Table: surface energy and work function for films with (100) faces

We ran PBEsol calculations in GPAW on 18 films with (100) faces and collected their surface energy and work function in the table below.

\begin{tabular}{lrrrr}
\hline
crystal & crystal structure & film & surface energy (J/m²) & work function (eV) \\
\hline
Pd2SiGe(100) & P2\_1 & 4.9 Å & 0.78 & 4.6 \\
Al2Cd(100) & Immm & 13.0 Å & 0.86 & 4.1 \\
LaIrGe3(100) & I4mm & 8.8 Å & 1.16 & 4.2 \\
Au3Bi(100) & Pmmn & 4.6 Å & 1.17 & 4.9 \\
Sc3Pb(100) & I4/mmm & 4.3 Å & 1.20 & 3.3 \\
TaWO4(100) & Cmmm & 3.5 Å & 1.39 & 6.1 \\
CoNiSi4(100) & C2/m & 6.2 Å & 1.49 & 5.1 \\
CoNi2Si6(100) & Immm & 7.6 Å & 1.62 & 5.0 \\
ZrSiTe(100) & P4/nmm & 5.5 Å & 1.65 & 4.5 \\
CeRuPO(100) & P4/nmm & 6.0 Å & 1.78 & 3.7 \\
CoPd(100) & Pmmn & 6.6 Å & 2.15 & 4.6 \\
TiCu(100) & P4/nmm & 9.2 Å & 2.27 & 3.7 \\
ZrTa2(100) & I4/mmm & 6.7 Å & 2.33 & 3.7 \\
TiSi2(100) & Fddd & 5.9 Å & 2.37 & 4.0 \\
Nb2AsP(100) & Pmm2 & 15.2 Å & 2.62 & 4.6 \\
HfSi(100) & Pnma & 10.2 Å & 2.70 & 2.9 \\
CoNiB2(100) & P2\_1/m & 11.1 Å & 2.90 & 5.2 \\
Nb2WMo2(100) & C2/m & 19.5 Å & 2.97 & 3.8 \\
\hline
\end{tabular}

In this table, the work function and the surface energy show no clear relation to each other. CoNiSi4(100) and CoNiB2(100) have nearly the same work function, 5.1 eV and 5.2 eV, but clearly different values of the surface energy, 1.49 J/m² and 2.90 J/m². The highest surface energy belongs to Nb2WMo2(100), with 2.97 J/m², and the lowest surface energy to Pd2SiGe(100), with 0.78 J/m².